Calculated band gap and ionisation energy of films with (10-10) faces that contain selenium

For 8 films with (10-10) faces that contain selenium, the band gap and ionisation energy were calculated with SCAN, using VASP, and are collected in the table below. The structures used here come from an earlier relaxation with PBE.

```
crystal            crystal structure                     film  band gap (eV)  ionisation energy (eV)
Pb4SeS3(10-10)                  R-3m                    6.2 Å           0.50                     4.8
Cd2TeSe(10-10)                     –   8 Å, Te at the surface           1.24                     5.3
Cd3Te2Se(10-10)                    –  12 Å, Se at the surface           1.35                     5.8
Cd6Te5Se(10-10)                 P31m                   13.9 Å           1.48                     5.6
HgSe(10-10)                   P3_221                   12.4 Å           1.57                     6.0
CdSe(10-10)                        –   8 Å, Se at the surface           1.63                     6.0
Cd2SeS(10-10)                      –    8 Å, S at the surface           1.81                     6.2
Mg6Te2SeS3(10-10)               P31m                   19.2 Å           2.91                     6.2
```

On the whole, the band gap and the ionisation energy rise together: where the band gap is larger, the ionisation energy is mostly higher too. Not every pair follows the tendency. Cd6Te5Se(10-10) has the larger band gap (1.48 eV, compared with 1.35 eV for Cd3Te2Se(10-10)), yet its ionisation energy is lower (5.6 eV, compared with 5.8 eV).